This table brings together 8 crystals that contain magnesium and reports their band gaps, which we compute with PBE in Quantum ESPRESSO 7.5. A prior relaxation with LDA supplies the crystal structures for these calculations. The formula alone determines the mean atomic mass, so this column is not a calculated result. Measured band gaps are usually larger than those that PBE gives.

```
crystal     structure  band gap (eV)  mean atomic mass (u)
MgHfSb2          R-3m           0.00                111.58
MgAg2     cubic Laves           0.00                 80.02
Mg3Cd5S8           Pm           1.86                 55.72
MgO         rock salt           5.13                 20.15
MgCu2     cubic Laves           0.00                 50.47
Mg3Zn5S8           Pm           2.57                 41.02
MgF2           rutile           7.44                 20.77
MgCdS2           P3m1           2.11                 50.21
```

The table shows a tendency for the mean atomic mass to decrease as the band gap increases. Mg3Cd5S8 and MgCu2 run against this trend: Mg3Cd5S8 has the larger band gap (1.86 eV against 0.00 eV), yet its mean atomic mass is higher, 55.72 u against 50.47 u.